## Crystals that contain zinc: minimum direct gaps

The table lists the minimum direct gaps of 17 crystals that contain zinc, calculated with HSE06 in the unnamed plane-wave code. The crystal structures were relaxed beforehand with PBE. Only the mean atomic mass is not a calculated value. It is derived from the formula.

```
crystal             minimum direct gap (eV)  mean atomic mass (u)
MgZnO2 (P-6m2)                         3.66                    30
Zn4Hg4SeS7 (P3m1)                      1.05                    85
Zn2In2CdO6 (R3m)                       1.89                    52
Mg3ZnHg2Te6 (P3m1)                     1.22                   109
ZnS (R3m)                              3.26                    49
Zn2TeSe (P3m1)                         1.38                    84
Ca2Zn3Te3Se2 (R3m)                     1.37                    82
ZnHgTeSe (P3m1)                        0.18                   118
Mg2Zn3Te3Se2 (R3m)                     1.58                    79
Zn2Pb2Te3Se (R3m)                      1.69                   126
Zn2Ga2CdO6 (R3m)                       1.92                    44
ZnAg2SnS4 (I-42m)                      1.21                    66
Zn4CdGeO6 (Cm)                         2.39                    45
TiZnCu2S4 (I-4)                        2.16                    46
Zn2Al2CdO6 (R3m)                       2.19                    36
MgZn3S4 (R-3m)                         1.57                    44
Zn5Te2S3 (R3m)                         1.18                    68
```

The minimum direct gap mostly runs against the mean atomic mass. A crystal whose mean atomic mass is higher usually has a smaller minimum direct gap. An exception appears with Zn2Pb2Te3Se, whose mean atomic mass of 126 u exceeds that of Zn5Te2S3 (68 u). Its minimum direct gap, 1.69 eV, is nevertheless larger than that of Zn5Te2S3, 1.18 eV. Across the table the minimum direct gap ranges from 0.18 eV for ZnHgTeSe to 3.66 eV for MgZnO2.